## Crystals that contain gallium: volume per atom, elastic constant C33 and elastic constant C12

Below are the volume per atom, elastic constant C33 and elastic constant C12 for 11 crystals that contain gallium, calculated with PET-MAD-S 1.6+D3(BJ) as implemented in UPET.

```
crystal,structure,volume per atom (Å³),C33 (GPa),C12 (GPa)
Sc2Al2GaN5,R-3m,9.539,551.4,131.87
YAlGaN3,P3m1,10.574,472.0,166.96
Al3GaAs3P,R3m,21.939,146.3,44.62
Be2GaCuS4,I-42m,16.184,136.0,68.15
Ga6InAs7,R3m,23.239,134.2,37.83
AlGa2P3,I-4m2,20.037,126.3,27.71
GaIn2As2N,I-4m2,21.486,110.1,35.71
AlGa2As3,I-4m2,22.500,103.8,23.21
AlGa2Sb3,I-4m2,28.640,76.3,21.18
LiGaTeS,R3m,24.480,63.5,28.40
GaInSe2,P6_3mc,26.875,39.9,23.75
```

Crystals with a higher elastic constant C12 tend to have a higher elastic constant C33 as well, though the trend is not strict. One pair that goes against the trend is LiGaTeS and AlGa2As3. The elastic constant C12 is 28.40 GPa for LiGaTeS and 23.21 GPa for AlGa2As3, while the elastic constant C33 is 63.5 GPa and 103.8 GPa, so the elastic constant C33 of LiGaTeS is lower despite its higher elastic constant C12. For the 3 crystals that contain nitrogen, the mean elastic constant C12 is 111.51 GPa. The rest of the table averages 34.36 GPa.

Whether all of these crystals can actually be made is not something these calculations can answer, and some have so far existed only on paper.